**Results for crystals of space group Pnma that contain fluorine: volume per atom and band gap on the k-point mesh**

For 10 crystals of space group Pnma that contain fluorine, the table lists volume per atom and band gap on the k-point mesh. These are calculated values, obtained with PBE+U in VASP. Zero stands for any gap under 0.1 eV. Just to be clear, the mean atomic masses are not computed results but are simply derived from the formulae.

| crystal | volume per atom (Å³) | gap on the k-point mesh (eV) | mean atomic mass (u) |
|---|---|---|---|
| KGdF4 | 15.0 | 7.02 | 45 |
| GdSO4F | 14.1 | 5.78 | 39 |
| NaNiF3 | 11.8 | 5.60 | 28 |
| Cs2VO3F | 23.7 | 3.76 | 55 |
| CsVO2F2 | 21.9 | 3.56 | 42 |
| VSO4F | 12.9 | 1.78 | 24 |
| CrCuF5 | 13.7 | 1.08 | 30 |
| Eu2BN2F | 17.5 | 0.98 | 60 |
| CrAsO4F | 13.3 | 0.56 | 30 |
| MnAsO4F | 13.1 | 0.00 | 30 |

In most cases a higher mean atomic mass goes with a larger volume per atom, although there are exceptions. Take KGdF4 and CsVO2F2, which do not fit: the mean atomic mass of KGdF4 is higher (45 u, against 42 u for CsVO2F2), whilst its volume per atom is smaller (15.0 Å³, against 21.9 Å³). The 3 crystals that contain vanadium have a mean volume per atom of 19.5 Å³, compared with 14.1 Å³ for the rest.

Bear in mind that these calculations say nothing about whether every one of these crystals can be made. Some are known only as predictions.